**Density and volume per atom across crystals that contain phosphorus**

What follows is a table of 18 crystals that contain phosphorus. The density and volume per atom in it were calculated at the SevenNet-0 level with SevenNet. The mean atomic mass column needs no calculation at all, since the formula fixes it.

| crystal | structure | density (g/cm³) | mean atomic mass (u) | volume per atom (Å³) |
|---|---|---|---|---|
| NbPO4 | Pna2_1 | 3.784 | 31.3 | 13.74 |
| CeGaNi2P | I4mm | 7.646 | 71.6 | 15.56 |
| PtP2 | Pa-3 | 8.964 | 85.7 | 15.87 |
| AlB2SbP2 | P3m1 | 3.829 | 38.7 | 16.79 |
| CsK3P2O6F2 | Pmn2_1 | 2.824 | 31.9 | 18.74 |
| CuAgSi4P6 | Cm | 3.451 | 39.1 | 18.83 |
| Al4B4Sb2As5P | P1 | 4.364 | 50.0 | 19.03 |
| Zn2CdP2 | P-42m | 4.909 | 61.0 | 20.64 |
| Al4GaP5 | I-4 | 2.646 | 33.3 | 20.87 |
| GaAlP2 | P-4m2 | 3.155 | 39.7 | 20.88 |
| Al3InP4 | P-43m | 3.000 | 40.0 | 22.12 |
| Ga2SbP3 | I-4m2 | 4.226 | 59.0 | 23.19 |
| AlInP2 | P-4m2 | 3.607 | 50.9 | 23.45 |
| AlGaIn2AsP3 | Cm | 4.271 | 61.8 | 24.02 |
| GaIn2AsP2 | Imm2 | 4.763 | 72.7 | 25.35 |
| GaIn2AsP2 | P3m1 | 4.720 | 72.7 | 25.58 |
| GaIn3AsP3 | Cm | 4.721 | 72.8 | 25.59 |
| In4As3P | Cm | 5.176 | 89.4 | 28.67 |

- There is a general tendency for the density to be higher when the mean atomic mass is higher, but it is a tendency, not a strict rule.
- For Al3InP4 and NbPO4, the mean atomic mass is 40.0 u and 31.3 u, and the density is 3.000 g/cm³ and 3.784 g/cm³. Here the crystal with the higher mean atomic mass has the lower density, against the tendency.
- Although Al3InP4 has the heavier atoms, it is less dense than NbPO4, because its volume per atom is 22.12 Å³ compared with 13.74 Å³. Density is mass over volume, and here the volume wins.
- If you sort by density, PtP2 comes out on top with 8.964 g/cm³ and Al4GaP5 at the bottom with 2.646 g/cm³.